### Crystals that contain silicon compared by elastic constant C12, density and shear modulus

Below are 10 crystals that contain silicon with their elastic constant C12, density and shear modulus, as calculated using tblite with GFN1-xTB.

| crystal | C12 (GPa) | density (g/cm³) | shear modulus (GPa) |
|---|---|---|---|
| Si2Ge5Sn3 (R3m) | 47 | 4.951 | 25 |
| Si3Ge4Sn2C (R3m) | 66 | 4.669 | 25 |
| Si4Ge7Sn3 (R3m) | 47 | 4.614 | 28 |
| Si6GeSn5 (P3m1) | 47 | 4.360 | 19 |
| Si4Ge7Sn (P3m1) | 57 | 4.242 | 26 |
| Si5SnC6 (P3m1) | 128 | 3.955 | 124 |
| Si7SnC8 (P3m1) | 127 | 3.705 | 126 |
| Si3GeC4 (P3m1) | 119 | 3.630 | 128 |
| Si9Sn2C (P3) | 72 | 3.356 | 44 |
| Si6GeSn (R3m) | 61 | 3.216 | 37 |

Crystals with a higher elastic constant C12 mostly have a higher shear modulus as well, though not in every case. Against the tendency, Si3Ge4Sn2C shows a higher elastic constant C12 than Si4Ge7Sn3 (66 GPa vs. 47 GPa), while its shear modulus is lower (25 GPa vs. 28 GPa). Comparing Si5SnC6 with Si3GeC4 gives another exception. The elastic constant C12 is higher for Si5SnC6 (128 GPa, compared with 119 GPa for Si3GeC4), yet the shear modulus of Si5SnC6 is lower (124 GPa, compared with 128 GPa for Si3GeC4). Mean elastic constant C12: 102 GPa for the 5 crystals that contain carbon, 52 GPa for all others.